Using r2SCAN as implemented in the unnamed plane-wave code, we computed the phonon-limited resistivity at 300 K and product of resistivity and mean free path of 10 crystals of three elements. The table below summarizes these values.

| crystal | structure | resistivity from phonons at 300 K (μΩ cm) | resistivity × mean free path (×10⁻¹⁶ Ω m²) |
|---|---|---|---|
| AlCuPt2 | P4/mmm | 11 | 20.11 |
| HfMoSi4 | P4/mmm | 19 | 15.64 |
| La3AlO | Pm-3m | 23 | 18.78 |
| TiW2N3 | P-6m2 | 42 | 12.48 |
| ZrInNi4 | F-43m | 45 | 12.09 |
| TiTaAl4 | Amm2 | 16 | 14.04 |
| TiAlC2 | R-3m | 14 | 8.68 |
| In4CuAu | P4/mmm | 7 | 11.18 |
| Ta2Al3Pt | R-3m | 19 | 16.13 |
| Al2CuIr | Heusler | 12 | 8.47 |

The phonon-limited resistivity at 300 K ranges from 7 μΩ cm for In4CuAu up to 45 μΩ cm for ZrInNi4. Across these crystals, knowing the product of resistivity and mean free path says little about the phonon-limited resistivity at 300 K.